Crystals that contain cobalt: density of states near the Fermi level, maximum atomic spin moment and degree of spin polarisation near the Fermi level

I ran r2SCAN calculations in the unnamed plane-wave code for 15 crystals that contain cobalt. The table gives their density of states near the Fermi level, maximum atomic spin moment and degree of spin polarisation near the Fermi level. The mean atomic mass is not a result of the calculations. It follows from the formula.

| crystal | DOS within 0.2 eV of the Fermi level (states/eV per atom) | max. spin moment of an atom (μB) | degree of spin polarisation (%) | mean atomic mass (u) |
|---|---|---|---|---|
| CaCoNiGe2 (I-4m2) | 0.44 | 1.076 | 16.35 | 60.6 |
| LaCoO3 (R-3c) | 0.15 | 1.778 | 34.83 | 49.2 |
| Al2Co (CdI2 type) | 0.45 | 1.086 | 25.14 | 37.6 |
| MnCo (CsCl type) | 0.75 | 3.026 | 83.95 | 56.9 |
| GaFe2Co (F-43m) | 0.74 | 2.785 | 53.68 | 60.1 |
| Fe2CoPt2 (I4mm) | 0.49 | 3.345 | 54.96 | 112.2 |
| CoNi4Pd2Pt (P4mm) | 0.80 | 2.175 | 61.74 | 87.7 |
| CoMoSi4 (Cmmm) | 0.40 | 1.480 | 11.31 | 44.5 |
| CoPtH6 (R-3) | 0.07 | 0.900 | 99.93 | 32.5 |
| Mn4Co3Pd (P4/mmm) | 0.66 | 3.681 | 72.73 | 62.9 |
| In2CoNi (P4/mmm) | 0.43 | 1.275 | 21.55 | 86.8 |
| Co3Cu3Sb2 (P-4m2) | 0.45 | 1.636 | 36.26 | 76.4 |
| Al2Co3Cu3 (R-3m) | 0.64 | 1.758 | 50.32 | 52.7 |
| MnCoOsSi (F-43m) | 0.52 | 3.012 | 92.92 | 83.0 |
| Al4CoNi3 (P4/mmm) | 0.35 | 1.054 | 6.45 | 42.9 |

Crystals with a higher density of states near the Fermi level mostly have a larger maximum atomic spin moment as well. It is a tendency, not a strict rule. Al2Co and LaCoO3 go against this. Al2Co has the higher density of states near the Fermi level, 0.45 states/eV per atom against 0.15 states/eV per atom. Yet its maximum atomic spin moment is smaller, 1.086 μB against 1.778 μB. Split the table by whether the crystals contain manganese. The 3 that do average 3.240 μB in maximum atomic spin moment, the others 1.696 μB.